Crystals that contain silicon compared by Young's modulus, mean nearest-neighbour distance and Debye temperature

This table covers 20 crystals that contain silicon. Its columns hold the Young's modulus, mean nearest-neighbour distance and Debye temperature, which we obtain from rigid-ion Morse calculations in LAMMPS.

| crystal | structure | Young's modulus (GPa) | mean nearest-neighbour distance (Å) | elastic Debye temperature (K) |
|---|---|---|---|---|
| Mg3ZnSi4O12 | C2 | 143.2 | 1.678 | 615.4 |
| SiGeSn2O8 | P-4m2 | 60.5 | 1.706 | 330.9 |
| MgZnSiO4 | Cm | 83.8 | 1.715 | 422.0 |
| Li2Al2SiGe3O12 | P1 | 133.7 | 1.716 | 545.3 |
| Er2Si2O7 | C2/m | 177.4 | 1.719 | 483.2 |
| MgZn3Si2Ge2O12 | P1 | 94.3 | 1.720 | 428.7 |
| SrNiSi2O6 | C2/c | 153.2 | 1.726 | 550.7 |
| Mg3ZnSi2O8 | Pmc2_1 | 143.2 | 1.734 | 589.4 |
| MgZnSiO4 | C2/m | 130.0 | 1.744 | 528.9 |
| Mg4SiGeO8 | I-4 | 90.7 | 1.753 | 470.3 |
| ZnSiO3 | R3c | 198.3 | 1.772 | 605.5 |
| Mg4SiGeO8 | P3m1 | 128.7 | 1.779 | 561.2 |
| Li8SiGeO8 | Amm2 | 113.7 | 1.809 | 619.8 |
| TiZnNi3SiO8 | R3m | 224.6 | 1.809 | 626.2 |
| Zn2SiSnO6 | R-3 | 119.5 | 1.846 | 418.5 |
| SiGe2SnO8 | C2/c | 366.3 | 1.856 | 761.4 |
| TiSiGe2O8 | Cmmm | 382.4 | 1.873 | 850.9 |
| Mg2SiGeO6 | C2/m | 193.1 | 1.895 | 641.5 |
| Mg4SiGeSn2O12 | R3 | 258.0 | 1.919 | 677.7 |
| SiSn3O8 | P2/m | 296.1 | 1.940 | 631.0 |

The mean nearest-neighbour distance is largest for SiSn3O8 and smallest for Mg3ZnSi4O12: 1.940 Å against 1.678 Å. Crystals with a larger mean nearest-neighbour distance mostly have a higher Debye temperature as well. Zn2SiSnO6 and Mg3ZnSi4O12 break the tendency. The mean nearest-neighbour distance is larger for Zn2SiSnO6 (1.846 Å, against 1.678 Å), while the Debye temperature is lower for Zn2SiSnO6 (418.5 K, against 615.4 K). SiGeSn2O8 and Li2Al2SiGe3O12 have nearly the same mean nearest-neighbour distance, 1.706 Å and 1.716 Å, yet their Debye temperature differs clearly: 330.9 K against 545.3 K. These calculations do not show which of the crystals can actually be made, and some are known only on paper.